Calculations with LDA in GPAW supplied the band gap and effective hole mass for the 7 crystals of space group P2_1/c listed here. The geometries were not optimised in these calculations but taken from an earlier relaxation with PBEsol. Unlike the other columns, the mean atomic mass was not calculated but derived from each formula.

| crystal | band gap (eV) | mean atomic mass (u) | hole mass (mₑ) |
|---|---|---|---|
| PdPtSe2S2 | 0.32 | 87 | 0.6 |
| WSe3 | 0.33 | 105 | 0.6 |
| PbPTe3 | 0.42 | 124 | 0.4 |
| WO3 | 1.13 | 58 | 2.0 |
| PbPS3 | 2.04 | 67 | 0.9 |
| HfGeO4 | 2.53 | 53 | 1.8 |
| SrMgO4 | 2.57 | 29 | 2.5 |

Of all the entries, SrMgO4 shows the largest effective hole mass and PbPTe3 the smallest: 2.5 mₑ against 0.4 mₑ. As a rule, though not without exceptions, the mean atomic mass falls as the effective hole mass rises. The tendency does not hold everywhere. For WO3, the effective hole mass is 2.0 mₑ, above the 1.8 mₑ of HfGeO4, but the mean atomic mass of WO3, 58 u, is higher than that of HfGeO4, 53 u.